For 8 crystals of two elements, we calculated the Fermi velocities with LDA in FLEUR MaX-R8.1, and the results are collected in the table below. Structural relaxation had been carried out beforehand with r2SCAN. The column of mean atomic masses follows from the composition alone and required no calculation.

```
crystal             mean Fermi velocity (×10⁵ m/s)  mean atomic mass (u)
LaHg2 (P6/mmm)                               4.947                   180
TaB (rock salt)                              6.219                    96
Cu2Ag (P-3m1)                               11.190                    78
Cu3Sn (Fm-3m)                               12.351                    77
HfBe2 (P6/mmm)                               4.766                    66
NbS (I4_1md)                                 4.522                    62
Ni3Si (Cu3Au type)                           1.494                    51
TiSi (Cmmm)                                  4.332                    38
```

With few exceptions, the Fermi velocity is higher where the mean atomic mass is higher. Exceptions do occur. LaHg2 has a higher mean atomic mass than Cu3Sn (180 u against 77 u), yet its Fermi velocity is lower (4.947 ×10⁵ m/s against 12.351 ×10⁵ m/s).